Calculated minimum optical phonon frequency, maximum zone-centre phonon frequency without LO shift and mean nearest-neighbour distance for crystals of space group R-3c

The table lists 15 crystals of space group R-3c. For each one it gives the minimum optical phonon frequency, maximum zone-centre phonon frequency without LO shift and mean nearest-neighbour distance. All values were calculated with PET-OMAD-S in UPET.

| crystal | min. optical phonon at Γ (cm⁻¹) | max. phonon at Γ, no LO shift (cm⁻¹) | mean nearest-neighbour distance (Å) |
|---|---|---|---|
| Ti2O3 | 186 | 533.01 | 2.00 |
| Al2S3 | 168 | 404.61 | 2.38 |
| InBO3 | 155 | 1212.26 | 1.54 |
| NbAl5 | 155 | 370.58 | 2.75 |
| LiNO3 | 133 | 1384.46 | 1.43 |
| In2O3 | 121 | 584.38 | 2.13 |
| Zr3N | 111 | 516.84 | 2.25 |
| LaGaO3 | 93 | 665.04 | 2.07 |
| AlF3 | 87 | 686.35 | 1.81 |
| Sc2Se3 | 74 | 290.54 | 2.66 |
| Ga2S3 | 68 | 360.04 | 2.39 |
| Ga2Se3 | 44 | 217.81 | 2.53 |
| In2Se3 | 42 | 208.04 | 2.69 |
| LuBSe3 | 26 | 727.66 | 2.11 |
| TlPbBr3 | -37 | 152.29 | 3.02 |

- Crystals with a higher maximum zone-centre phonon frequency without LO shift tend to have a smaller mean nearest-neighbour distance.
- Take NbAl5 and Ga2Se3. The maximum zone-centre phonon frequency without LO shift of NbAl5 is higher (370.58 cm⁻¹ vs. 217.81 cm⁻¹), but its mean nearest-neighbour distance is larger (2.75 Å vs. 2.53 Å). This goes against the trend.
- Compare LuBSe3 with Ti2O3 as well. The maximum zone-centre phonon frequency without LO shift is 727.66 cm⁻¹ for LuBSe3 and 533.01 cm⁻¹ for Ti2O3. So LuBSe3 has the higher maximum zone-centre phonon frequency without LO shift. But the mean nearest-neighbour distance of LuBSe3 (2.11 Å) is larger than that of Ti2O3 (2.00 Å). This is a further exception.

Negative entries in the phonon table are imaginary frequencies. If one appears, the structure is not stable as given.